# Density, volume per atom and formation energy in crystals that contain tungsten

I ran PBE+D3(BJ) calculations in VASP on 9 crystals that contain tungsten to get their density, volume per atom and formation energy. The table gives the results. The mean atomic mass is not a result of the calculations. It follows directly from the formula.

| crystal | structure | density (g/cm³) | volume per atom (Å³) | mean atomic mass (u) | formation energy (eV/atom) |
|---|---|---|---|---|---|
| ReWTe2Se2 | P3m1 | 10.0 | 21.65 | 130.5 | -0.10 |
| WTeSe | R3m | 9.8 | 22.07 | 130.1 | -0.28 |
| TaWTeSe3 | Imm2 | 9.3 | 21.72 | 121.6 | -0.55 |
| TaW3Se4S4 | P-6m2 | 8.6 | 18.91 | 98.0 | -0.80 |
| Ta2W2Se5S3 | P3m1 | 8.6 | 19.67 | 101.7 | -0.81 |
| W4As3Te2Cl3 | Pm | 8.5 | 21.50 | 110.1 | -0.03 |
| W2Mo2Se7S | P3m1 | 8.1 | 19.47 | 95.4 | -0.65 |
| Cu2WS4 | I-42m | 5.1 | 20.40 | 62.7 | -0.46 |
| WS3 | P6/mmm | 4.2 | 27.40 | 70.0 | -0.09 |

Where the formation energy is higher, the volume per atom tends to be larger too, with some exceptions. An exception I find is W4As3Te2Cl3, whose formation energy (-0.03 eV/atom) is higher than that of WTeSe (-0.28 eV/atom) while its volume per atom (21.50 Å³) is smaller than that of WTeSe (22.07 Å³). Mean formation energy: -0.72 eV/atom over the 3 crystals that contain tantalum, -0.27 eV/atom over the rest. W4As3Te2Cl3 has the highest formation energy in the table, -0.03 eV/atom, and Ta2W2Se5S3 the lowest, -0.81 eV/atom.